The table below lists the ionisation energy and electron affinity of 11 sheets that contain oxygen, as they were calculated with LDA in Quantum ESPRESSO. The calculations started from structures that had already been relaxed with rev-vdW-DF2.

| crystal | form | ionisation energy (eV) | electron affinity (eV) |
|---|---|---|---|
| MoO3 | 2 layers | 8.73 | 7.09 |
| WBr2O2 | single layer | 6.99 | 6.42 |
| ZnPtO2 | single layer | 5.95 | 5.32 |
| CrBrO | 2 layers | 5.29 | 5.11 |
| PdSeO3 | single layer | 5.47 | 4.44 |
| GeSnO2 | single layer | 5.86 | 4.16 |
| SnPbO2 | 2 layers | 5.51 | 3.84 |
| SnO | 2 layers | 4.83 | 3.66 |
| PbHClO | single layer | 6.24 | 2.98 |
| GePbO2 | 2 layers | 4.78 | 2.88 |
| PbO | single layer | 4.90 | 2.33 |

Among the crystals of the table, MoO3 had the largest electron affinity, at 7.09 eV, and PbO the smallest, at 2.33 eV. Crystals with a larger electron affinity tended to have a higher ionisation energy as well. An exception was found in CrBrO and PbHClO. Although the electron affinity was larger for CrBrO (5.11 eV) than for PbHClO (2.98 eV), the ionisation energy of CrBrO was lower: 5.29 eV against 6.24 eV.